Values of maximum atomic spin moments for 8 crystals of space group Pmm2. They were calculated in VASP 6.6.1 with TPSS. Structures were relaxed with PBEsol before these calculations. The mean atomic mass is given for reference. It follows directly from the formula.

| crystal | max. spin moment of an atom (μB) | mean atomic mass (u) |
|---|---|---|
| MnFe2Pd4Pt5 | 3.805 | 130.6 |
| MnFe2Co5Pd4 | 3.592 | 73.9 |
| Co4Ni5Cu3 | 1.722 | 60.0 |
| FeCo2Ni | 2.462 | 58.1 |
| CoNi6Pd | 1.847 | 64.7 |
| MnFe2Ni5Pd4 | 3.694 | 73.8 |
| FeCoNi6 | 2.798 | 58.4 |
| FeNiPt2 | 3.010 | 126.2 |

There is a tendency here. Crystals with a larger maximum atomic spin moment usually have a higher mean atomic mass. Compare FeCo2Ni with Co4Ni5Cu3. FeCo2Ni has the larger maximum atomic spin moment (2.462 μB against 1.722 μB), but its mean atomic mass is lower (58.1 u against 60.0 u). MnFe2Ni5Pd4 and FeNiPt2 also break the trend. MnFe2Ni5Pd4 has the larger maximum atomic spin moment (3.694 μB against 3.010 μB), but its mean atomic mass of 73.8 u is lower than the 126.2 u of FeNiPt2. Split the table by whether the crystals contain manganese. The 3 that do have a mean maximum atomic spin moment of 3.697 μB. The others average 2.368 μB. The largest maximum atomic spin moment is that of MnFe2Pd4Pt5, at 3.805 μB. The smallest maximum atomic spin moment is that of Co4Ni5Cu3, at 1.722 μB.